For 10 crystals of space group Fm-3m, the elastic constant C11, bulk modulus, shear modulus and volume per atom were calculated with r2SCAN, using the unnamed code, and are listed below.

```
crystal	C11 (GPa)	bulk modulus (GPa)	shear modulus (GPa)	volume per atom (Å³)
BaMnF6	113.8	45.11	15	21.1
CaMnF6	167.3	64.67	26	16.6
Ca6SiGeN2	109.6	61.55	42	21.9
NiCu6Pt	222.5	183.64	58	11.9
Sr2MgBiO6	225.7	118.58	58	13.6
Ca2MgTeO6	274.6	142.58	92	11.8
Sr2HfGeO6	341.3	188.00	114	12.3
K2TaBiO6	363.1	160.74	109	13.5
MgMnF6	209.8	87.01	44	13.4
K2AlAgCl6	56.2	33.82	12	25.2
```

As a tendency, the crystals with the higher shear moduli also have the higher elastic constants C11. Compared with BaMnF6, Ca6SiGeN2 has a higher shear modulus (42 GPa against 15 GPa) but an elastic constant C11 that is lower (109.6 GPa against 113.8 GPa). This pair runs against the tendency. The shear modulus is highest for Sr2HfGeO6, at 114 GPa, and lowest for K2AlAgCl6, at 12 GPa.